**Table of refractive index, birefringence and density, crystals that contain sodium**

This table holds calculated refractive index, birefringence and density for 6 crystals that contain sodium. The calculations used PBE as implemented in VASP.

```json
[
  {"crystal": "NaCl (rock salt)", "long-wavelength refractive index": 1.57, "birefringence, extraordinary less ordinary index": 0.00, "density (g/cm³)": 2.103},
  {"crystal": "K2NaAlF6 (Fm-3m)", "long-wavelength refractive index": 1.40, "birefringence, extraordinary less ordinary index": 0.00, "density (g/cm³)": 2.857},
  {"crystal": "NaMgF3 (cubic perovskite)", "long-wavelength refractive index": 1.38, "birefringence, extraordinary less ordinary index": 0.00, "density (g/cm³)": 2.822},
  {"crystal": "BaNa2MgN2O8 (P-3)", "long-wavelength refractive index": 1.72, "birefringence, extraordinary less ordinary index": -0.01, "density (g/cm³)": 3.667},
  {"crystal": "NaNbO3 (R3c)", "long-wavelength refractive index": 2.27, "birefringence, extraordinary less ordinary index": -0.09, "density (g/cm³)": 4.413},
  {"crystal": "NaTi2BiO6 (R3)", "long-wavelength refractive index": 2.54, "birefringence, extraordinary less ordinary index": -0.26, "density (g/cm³)": 5.795}
]
```

NaCl sits at the bottom in density with 2.103 g/cm³. NaTi2BiO6 sits at the top with 5.795 g/cm³. Where the density is higher, the birefringence is usually lower.